**Density, band gap and mean nearest-neighbour distance for a set of crystals of two elements**

Listed here are the density, band gap and mean nearest-neighbour distance of 8 crystals of two elements, as obtained from PBE+D3 calculations run in Quantum ESPRESSO. Band gaps calculated with PBE+D3 are usually smaller than measured ones.

```json
[
  {"crystal": "KS", "structure": "P-62m", "density (g/cm³)": 1.926, "band gap (eV)": 1.46, "mean nearest-neighbour distance (Å)": 2.67},
  {"crystal": "GeS2", "structure": "P4_2/nmc", "density (g/cm³)": 3.312, "band gap (eV)": 1.03, "mean nearest-neighbour distance (Å)": 2.26},
  {"crystal": "NaS", "structure": "P-62m", "density (g/cm³)": 2.063, "band gap (eV)": 0.81, "mean nearest-neighbour distance (Å)": 2.51},
  {"crystal": "LiS", "structure": "P-62m", "density (g/cm³)": 2.005, "band gap (eV)": 0.00, "mean nearest-neighbour distance (Å)": 2.35},
  {"crystal": "InN", "structure": "zinc blende", "density (g/cm³)": 6.796, "band gap (eV)": 0.00, "mean nearest-neighbour distance (Å)": 2.17},
  {"crystal": "AgBi2", "structure": "P6/mmm", "density (g/cm³)": 10.415, "band gap (eV)": 0.00, "mean nearest-neighbour distance (Å)": 3.18},
  {"crystal": "ZnAl", "structure": "WC type", "density (g/cm³)": 5.004, "band gap (eV)": 0.00, "mean nearest-neighbour distance (Å)": 2.78},
  {"crystal": "SiC", "structure": "rock salt", "density (g/cm³)": 4.052, "band gap (eV)": 0.00, "mean nearest-neighbour distance (Å)": 2.02}
]
```

Of the crystals in the table, AgBi2 has the highest density (10.415 g/cm³) and KS the lowest (1.926 g/cm³). If one sorts the crystals by band gap, the density mostly moves the other way: a larger band gap tends to come with a lower density.

The tendency does not hold for GeS2 and LiS. With 1.03 eV against 0.00 eV, GeS2 has the larger band gap, but with 3.312 g/cm³ against 2.005 g/cm³, its density is higher. Averaged over the 4 crystals that contain sulfur, the density is 2.326 g/cm³. The remaining crystals give a mean of 6.567 g/cm³.